For 7 crystals that contain arsenic, the density, formation energy and volume per atom were calculated with PBE, using VASP, and the results are collected in the table. Mean atomic masses were worked out from the formulas and do not depend on the method of calculation.

<table>
<tr><th>crystal</th><th>density (g/cm³)</th><th>formation energy (eV/atom)</th><th>mean atomic mass (u)</th><th>volume per atom (Å³)</th></tr>
<tr><td>Pt3As2Se2 (I2_13)</td><td>10.7</td><td>-0.16</td><td>128</td><td>19.725</td></tr>
<tr><td>NiOs3Sb3As5 (Pm)</td><td>10.0</td><td>-0.10</td><td>114</td><td>19.032</td></tr>
<tr><td>In8As3P5 (Pm)</td><td>4.9</td><td>-0.22</td><td>81</td><td>27.573</td></tr>
<tr><td>Ga5As3P2 (R3m)</td><td>4.7</td><td>-0.37</td><td>64</td><td>22.539</td></tr>
<tr><td>CaZrSi2As2 (Imm2)</td><td>4.5</td><td>-0.33</td><td>56</td><td>20.794</td></tr>
<tr><td>Al5SbAs3P (R3m)</td><td>3.5</td><td>-0.41</td><td>51</td><td>24.230</td></tr>
<tr><td>NaBeAs (half-Heusler)</td><td>3.5</td><td>-0.09</td><td>36</td><td>16.704</td></tr>
</table>

The highest formation energy in this set belongs to NaBeAs (-0.09 eV/atom) and the lowest to Al5SbAs3P (-0.41 eV/atom). In most pairs of crystals, the one with the larger volume per atom has the lower formation energy. In8As3P5 and Ga5As3P2 go against this tendency: In8As3P5 has the larger volume per atom (27.573 Å³ against 22.539 Å³), yet its formation energy is higher, -0.22 eV/atom against -0.37 eV/atom. A mean formation energy of -0.33 eV/atom is found for the 3 crystals that contain phosphorus, compared with -0.17 eV/atom for all others.